### Formation energy and mean nearest-neighbour distance of crystals that contain lead

The table holds calculated formation energy and mean nearest-neighbour distance of 9 crystals that contain lead. Method: PBE. Program: GPAW. The mean atomic mass follows directly from the formula. It was not calculated.

```
crystal              mean atomic mass (u)  formation energy (eV/atom)  mean nearest-neighbour distance (Å)
Ba3Mn4PbO12 (P-3m1)                  51.5                       -2.00                                2.114
ZrNb2Pb3O9 (Cmm2)                    69.5                       -2.14                                2.149
ZrHf2Pb3O9 (Cmm2)                    80.9                       -2.49                                2.154
SiGe4SnPb2 (Amm2)                   106.5                        0.18                                2.592
ZrAl2PbSe6 (I-42m)                   82.6                       -0.59                                2.623
Ta6SnPb (Pm-3)                      176.5                        0.12                                2.734
K4PbTeC (R3m)                        71.9                        0.04                                2.992
Ba3Sr3Pb2S2 (P-4m2)                 115.3                       -1.03                                3.161
Cs2SnPbI6 (Pmn2_1)                  135.3                       -1.14                                3.338
```

A higher mean atomic mass mostly goes with a larger mean nearest-neighbour distance. Compare SiGe4SnPb2 and K4PbTeC. For SiGe4SnPb2, the mean atomic mass is 106.5 u, for K4PbTeC it is 71.9 u. So the mean atomic mass of SiGe4SnPb2 is higher. But the mean nearest-neighbour distance of SiGe4SnPb2, 2.592 Å, is smaller than that of K4PbTeC, 2.992 Å. A further exception follows. Ta6SnPb has a higher mean atomic mass than Ba3Sr3Pb2S2 (176.5 u against 115.3 u). Its mean nearest-neighbour distance is smaller (2.734 Å against 3.161 Å). Cs2SnPbI6 has the largest mean nearest-neighbour distance in the table, 3.338 Å. The smallest mean nearest-neighbour distance belongs to Ba3Mn4PbO12, with 2.114 Å. Some of these crystals exist only on paper. Calculations of this kind cannot tell which ones can be made.